**Computed gap between filled and empty levels, maximum shift of a host atom, outward shift of the neighbours and defect formation energy of point defects in crystals that contain selenium**

Below are 21 point defects in crystals that contain selenium. Their gap between filled and empty levels, maximum shift of a host atom, outward shift of the neighbours and defect formation energy come from calculations with r2SCAN+rVV10, run in the unnamed code.

```json
[
  {"crystal": "GaCuHg2Se4", "crystal structure": "I-42m", "defect": "Cu vacancy, cell of 31 atoms", "gap between filled and empty levels (eV)": 0.000, "max. shift of a host atom (Å)": 0.12, "mean outward shift of neighbours (Å)": -0.112, "defect formation energy (eV)": 0.6},
  {"crystal": "WSe2", "crystal structure": "P6_3/mmc", "defect": "W vacancy, cell of 23 atoms", "gap between filled and empty levels (eV)": 0.000, "max. shift of a host atom (Å)": 0.12, "mean outward shift of neighbours (Å)": 0.011, "defect formation energy (eV)": 5.0},
  {"crystal": "ZnCdTeSe", "crystal structure": "Cm", "defect": "Cd-on-Te antisite (site 2 of 3), cell of 24 atoms", "gap between filled and empty levels (eV)": 0.000, "max. shift of a host atom (Å)": 0.80, "mean outward shift of neighbours (Å)": -0.074, "defect formation energy (eV)": 3.0},
  {"crystal": "SnPb5Se2S4", "crystal structure": "Cmmm", "defect": "S-on-Pb antisite (site 3 of 3), cell of 24 atoms", "gap between filled and empty levels (eV)": 0.000, "max. shift of a host atom (Å)": 0.27, "mean outward shift of neighbours (Å)": 0.106, "defect formation energy (eV)": 3.0},
  {"crystal": "W3MoTe4Se4", "crystal structure": "Pm", "defect": "W-on-Te antisite (site 4 of 4), cell of 24 atoms", "gap between filled and empty levels (eV)": 0.038, "max. shift of a host atom (Å)": 0.41, "mean outward shift of neighbours (Å)": -0.022, "defect formation energy (eV)": 4.3},
  {"crystal": "WMoSe2S2", "crystal structure": "P3m1", "defect": "W vacancy (next to 6 S), cell of 35 atoms", "gap between filled and empty levels (eV)": 0.072, "max. shift of a host atom (Å)": 0.33, "mean outward shift of neighbours (Å)": 0.039, "defect formation energy (eV)": 5.7},
  {"crystal": "GeSe", "crystal structure": "Pnma", "defect": "Ge-on-Se antisite, cell of 32 atoms", "gap between filled and empty levels (eV)": 0.241, "max. shift of a host atom (Å)": 0.20, "mean outward shift of neighbours (Å)": 0.036, "defect formation energy (eV)": 2.7},
  {"crystal": "WMoTe2Se2", "crystal structure": "P3m1", "defect": "Te-on-Se antisite (site 1 of 4), cell of 48 atoms", "gap between filled and empty levels (eV)": 0.347, "max. shift of a host atom (Å)": 0.07, "mean outward shift of neighbours (Å)": 0.063, "defect formation energy (eV)": 0.7},
  {"crystal": "WMo3Te6Se2", "crystal structure": "P3m1", "defect": "Se-on-Te antisite (site 5 of 6), cell of 36 atoms", "gap between filled and empty levels (eV)": 0.423, "max. shift of a host atom (Å)": 0.07, "mean outward shift of neighbours (Å)": -0.073, "defect formation energy (eV)": -0.8},
  {"crystal": "WMo3Te7Se", "crystal structure": "P3m1", "defect": "W-on-Mo antisite (site 3 of 3), cell of 36 atoms", "gap between filled and empty levels (eV)": 0.480, "max. shift of a host atom (Å)": 0.01, "mean outward shift of neighbours (Å)": -0.004, "defect formation energy (eV)": 0.5},
  {"crystal": "Ga2In2TeSe3", "crystal structure": "Cm", "defect": "Se-on-Te antisite, +1% biaxial strain in the (100) plane, cell of 32 atoms", "gap between filled and empty levels (eV)": 0.554, "max. shift of a host atom (Å)": 0.09, "mean outward shift of neighbours (Å)": -0.072, "defect formation energy (eV)": -0.4},
  {"crystal": "Ge4SnTe4Se", "crystal structure": "R3m", "defect": "Sn-on-Ge antisite (site 1 of 4), cell of 30 atoms", "gap between filled and empty levels (eV)": 0.619, "max. shift of a host atom (Å)": 0.12, "mean outward shift of neighbours (Å)": 0.083, "defect formation energy (eV)": -0.4},
  {"crystal": "MgPbTeSe", "crystal structure": "R3m", "defect": "Te-on-Pb antisite, cell of 28 atoms", "gap between filled and empty levels (eV)": 0.628, "max. shift of a host atom (Å)": 0.44, "mean outward shift of neighbours (Å)": 0.045, "defect formation energy (eV)": 2.2},
  {"crystal": "Ga2Se3", "crystal structure": "I4_1md", "defect": "Se-on-Ga antisite, cell of 40 atoms", "gap between filled and empty levels (eV)": 0.740, "max. shift of a host atom (Å)": 0.51, "mean outward shift of neighbours (Å)": 0.185, "defect formation energy (eV)": 4.5},
  {"crystal": "GeSnSeS", "crystal structure": "Pm", "defect": "S-on-Se antisite (next to 2 Ge and 1 Sn), cell of 32 atoms", "gap between filled and empty levels (eV)": 0.856, "max. shift of a host atom (Å)": 0.09, "mean outward shift of neighbours (Å)": -0.080, "defect formation energy (eV)": -0.2},
  {"crystal": "Zn3Hg2Se5", "crystal structure": "R3m", "defect": "Se-on-Hg antisite (site 2 of 2), cell of 30 atoms", "gap between filled and empty levels (eV)": 0.887, "max. shift of a host atom (Å)": 1.31, "mean outward shift of neighbours (Å)": -0.012, "defect formation energy (eV)": 1.4},
  {"crystal": "Sn2SeS", "crystal structure": "Pmn2_1", "defect": "S-on-Se antisite, cell of 32 atoms", "gap between filled and empty levels (eV)": 0.954, "max. shift of a host atom (Å)": 0.09, "mean outward shift of neighbours (Å)": -0.081, "defect formation energy (eV)": -0.2},
  {"crystal": "Cd2SeS", "crystal structure": "P-4m2", "defect": "Se-on-Cd antisite, cell of 32 atoms", "gap between filled and empty levels (eV)": 1.045, "max. shift of a host atom (Å)": 0.15, "mean outward shift of neighbours (Å)": 0.028, "defect formation energy (eV)": 3.2},
  {"crystal": "Ge3SnSe2S2", "crystal structure": "Pm", "defect": "Sn-on-Ge antisite (site 4 of 4), cell of 32 atoms", "gap between filled and empty levels (eV)": 1.054, "max. shift of a host atom (Å)": 0.12, "mean outward shift of neighbours (Å)": 0.086, "defect formation energy (eV)": -0.4},
  {"crystal": "Zn3Te2Se", "crystal structure": "I-4m2", "defect": "Te-on-Se antisite, cell of 30 atoms", "gap between filled and empty levels (eV)": 1.710, "max. shift of a host atom (Å)": 0.14, "mean outward shift of neighbours (Å)": 0.140, "defect formation energy (eV)": 0.5},
  {"crystal": "Zn2SeS", "crystal structure": "P3m1", "defect": "S vacancy (site 1 of 2), cell of 31 atoms", "gap between filled and empty levels (eV)": 1.862, "max. shift of a host atom (Å)": 0.71, "mean outward shift of neighbours (Å)": -0.115, "defect formation energy (eV)": 4.3}
]
```

The outward shift of the neighbours does not follow the defect formation energy in any obvious way. Neither one rises or falls with the other across the table. The outward shift of the neighbours is largest for the Se-on-Ga antisite in Ga2Se3 (0.185 Å) and smallest for the S vacancy in Zn2SeS (-0.115 Å).